## Band gaps for crystals of space group Amm2

Calculated values of band gaps follow for 13 crystals of space group Amm2. Method: HSE06. Program: the unnamed code. The structures used here were relaxed in advance at the PBE level. Unlike the other columns, mean atomic mass follows from the formula alone.

```
crystal,mean atomic mass (u),band gap (eV)
SrLa4PbO8,69.89,4.2
BaSrTa2O6,68.28,0.0
VGe2SbO6,41.40,2.5
Si5Ge,35.51,1.0
LaTaPb2O6,83.03,3.9
SrPbBi4O8,89.91,1.8
KTaO3,53.61,3.5
Ba4ZrHfTi2O12,55.34,3.9
NaTaO3,50.39,3.7
PbTiO3,60.61,3.4
CsLuTi2O6,49.96,4.3
SrSc4PbO8,43.05,3.8
ZrSiGe2O8,32.71,2.8
```

The mean atomic mass and the band gap show no obvious connection here. Of the crystals listed, CsLuTi2O6 has the largest band gap (4.3 eV). The smallest belongs to BaSrTa2O6 (0.0 eV).

A calculated crystal is not necessarily one that can be made, and some of those here exist only on paper.